We calculated densities of states near the Fermi level for 17 crystals that contain selenium with LDA, running GPAW. The values follow. Structures come from an earlier relaxation with r2SCAN. The mean atomic mass column follows directly from each formula.

| crystal | structure | mean atomic mass (u) | DOS within 0.2 eV of the Fermi level (states/eV per atom) |
|---|---|---|---|
| Cu2HgSnTeSeS2 | Cm | 89.64 | 0.098 |
| HfSe | WC type | 128.73 | 0.099 |
| CdSe | NiAs type | 95.69 | 0.102 |
| AlAuSe2 | R3m | 95.47 | 0.165 |
| ZnPbSeS | P4/mmm | 95.90 | 0.209 |
| Cu2HgPbSeS3 | Cm | 88.75 | 0.271 |
| AuSbTeSe | R3m | 131.33 | 0.342 |
| ZnPtTeSe | P4/mmm | 116.76 | 0.349 |
| InAgSe2 | R-3m | 95.16 | 0.366 |
| Cs2SeBrF6 | Fm-3m | 53.87 | 0.396 |
| CdPtTeSe | P4/mmm | 128.52 | 0.407 |
| GaHgSe2 | I4/mcm | 107.06 | 0.437 |
| CoHSe2 | Cmcm | 54.47 | 0.480 |
| HgPtTeSe | P4/mmm | 150.56 | 0.511 |
| SrBi2Se6 | P-31m | 108.82 | 0.526 |
| TlAg2Se2 | I4/mmm | 115.61 | 0.695 |
| Ba2AlOsSe6 | Fm-3m | 96.57 | 1.011 |

The highest density of states near the Fermi level is that of Ba2AlOsSe6, at 1.011 states/eV per atom, and the lowest is that of Cu2HgSnTeSeS2, at 0.098 states/eV per atom. Mean atomic mass and density of states near the Fermi level show no clear relation in this table. The density of states near the Fermi level averages 0.193 states/eV per atom among the 3 crystals that contain sulfur and 0.420 states/eV per atom among the rest. ZnPbSeS and Ba2AlOsSe6 match in mean atomic mass (95.90 u against 96.57 u) but not in density of states near the Fermi level (0.209 states/eV per atom against 1.011 states/eV per atom). In the series ZnPtTeSe 0.349 states/eV per atom, CdPtTeSe 0.407 states/eV per atom, HgPtTeSe 0.511 states/eV per atom, one element moves down its group and the density of states near the Fermi level rises each time.

Whether every crystal here can actually be made is not shown by calculations of this kind. Some exist only on paper.